For 7 crystals that contain boron, I calculated the effective hole mass, mean nearest-neighbour distance and effective electron mass with PW91 in SIESTA 5.4.2. The results are in the table below.

```
crystal           hole mass (mₑ)  mean nearest-neighbour distance (Å)  electron mass (mₑ)
B7Sb4P3 (R3m)                0.3                                 2.10                0.38
B2PN (P-4m2)                 0.3                                 1.75                0.31
BPC2 (P222_1)                0.3                                 1.72                0.41
Al2In3BN6 (P31m)             0.4                                 1.84                0.14
LiBO2 (P2_1/c)               2.2                                 1.52                0.62
InBN2 (R3m)                  0.3                                 1.72                0.15
AlInB2N4 (P3m1)              0.8                                 1.69                0.48
```

Crystals with a larger effective electron mass tend, on the whole, to have a smaller mean nearest-neighbour distance. This does not hold for B7Sb4P3 and InBN2. The effective electron mass of B7Sb4P3 is larger, at 0.38 mₑ against 0.15 mₑ, but its mean nearest-neighbour distance is larger, at 2.10 Å against 1.72 Å. The mean nearest-neighbour distance ranges from 1.52 Å for LiBO2 to 2.10 Å for B7Sb4P3.